Basal-plane Drude plasma energy, density of states near the Fermi level, Debye temperature and electron–phonon coupling constant for a set of crystals of space group I4/mmm that contain niobium

Calculations with PBEsol in the unnamed code were carried out for 10 crystals of space group I4/mmm that contain niobium, and the resulting basal-plane Drude plasma energy, density of states near the Fermi level, Debye temperature and electron–phonon coupling constant are collected in the table.

```
crystal   basal-plane Drude plasma energy (eV)  DOS within 0.2 eV of the Fermi level (states/eV per atom)  elastic Debye temperature (K)  electron–phonon coupling λ
NbMo2                                      7.7                                                      0.503                            431                       0.284
Ta2NbC3                                    8.0                                                      0.281                            649                       0.630
TaNb2                                      8.6                                                      1.350                            262                       1.130
Nb2W3                                      7.6                                                      0.508                            350                       0.245
NbSi2                                      5.6                                                      0.310                            664                       0.312
Ta3Nb2                                     8.8                                                      1.457                            263                       1.051
Nb2Mo3                                     7.5                                                      0.537                            414                       0.261
Nb3Cu2                                     5.3                                                      0.615                            359                       0.478
Ti2NbCN2                                   7.3                                                      0.344                            871                       0.581
Nb2Ru                                      6.1                                                      0.927                            330                       1.208
```

A higher Debye temperature mostly goes together with a lower density of states near the Fermi level in this table. An exception is found for Ti2NbCN2 and Ta2NbC3: Ti2NbCN2 has the higher Debye temperature of the two (871 K against 649 K), yet its density of states near the Fermi level is higher (0.344 states/eV per atom against 0.281 states/eV per atom). In terms of Debye temperature, Ti2NbCN2 comes out on top with 871 K, and TaNb2 at the bottom with 262 K.